# Table of mean nearest-neighbour distance and band gap for sheets that contain tin

Listed below are 16 sheets that contain tin with their mean nearest-neighbour distance and band gap. All values were calculated with PBE+D3(BJ) in VASP.

```
crystal                        form  mean nearest-neighbour distance (Å)  band gap (eV)
CdSn5O6                single layer                                2.189            1.6
SnP2S6                 single layer                                2.095            1.4
Zr2PtSnS8                  2 layers                                2.466            1.1
HfSn2S6                single layer                                2.562            1.0
Pt3SnSe6S2             single layer                                2.480            0.9
Sn4Se5S3                   2 layers                                2.648            0.7
ZnSnSe2     turned 180°, Se over Se                                2.565            0.6
PtSnTeSeS2             single layer                                2.534            0.3
Zr2Sn2Se7S                 2 layers                                2.651            0.0
ZrSnSe4                single layer                                2.703            0.0
ZrSnTe4                    2 layers                                2.901            0.0
TiSn2Se6                   2 layers                                2.604            0.0
TiSn2Se5S                  2 layers                                2.597            0.0
VSnS4                      2 layers                                2.392            0.0
NbSnTe2Se2             single layer                                2.687            0.0
TiSnSe2S2              single layer                                2.507            0.0
```

The mean nearest-neighbour distance is largest for ZrSnTe4 (2.901 Å) and smallest for SnP2S6 (2.095 Å). Where the band gap is larger, the mean nearest-neighbour distance is mostly smaller. Against this tendency, Sn4Se5S3 has a larger band gap than VSnS4 (0.7 eV against 0.0 eV) and still a larger mean nearest-neighbour distance (2.648 Å against 2.392 Å).